**Defect formation energy and maximum shift of a host atom of point defects in crystals that contain bromine**

The table below lists the defect formation energy and maximum shift of a host atom of 8 point defects in crystals that contain bromine, all calculated with SevenNet-0+D3(BJ) in SevenNet 0.13.0.

```
crystal,crystal structure,defect,defect formation energy (eV),max. shift of a host atom (Å)
Hf2BrN2Cl,R3m,"Hf vacancy (site 2 of 2), cell of 23 atoms",11.35,0.2
Te6Br2O11,Cmcm,"O vacancy (site 1 of 4), cell of 37 atoms",2.38,0.5
K4Br2O,I4/mmm,"K interstitial, cell of 36 atoms",0.06,0.7
Cs3I2Br,Cmmm,"Cs vacancy (next to 4 Br, 6 Cs and 4 I), cell of 23 atoms",2.80,0.2
BiSBr,Pnma,"S vacancy, cell of 23 atoms",1.72,0.6
H6C6Br3N,P2_1/m,"H vacancy (site 3 of 5), cell of 31 atoms",2.47,0.2
BeBr2,Ibam,"F interstitial, cell of 31 atoms",-1.98,0.5
TiBrN,Pmmn,"Ti vacancy, cell of 23 atoms",8.63,0.3
```

On the whole, the defect formation energy goes down as the maximum shift of a host atom goes up: where the maximum shift of a host atom is larger, the defect formation energy is mostly lower. Compare the Ti vacancy in TiBrN with the H vacancy in H6C6Br3N: the maximum shift of a host atom is 0.3 Å for the Ti vacancy in TiBrN and 0.2 Å for the H vacancy in H6C6Br3N, so the Ti vacancy in TiBrN has the larger maximum shift of a host atom. Even so, its defect formation energy of 8.63 eV is higher than the 2.47 eV of the H vacancy in H6C6Br3N.

Each defect is neutral, and its energy is counted relative to the pure elements for any atoms added or removed.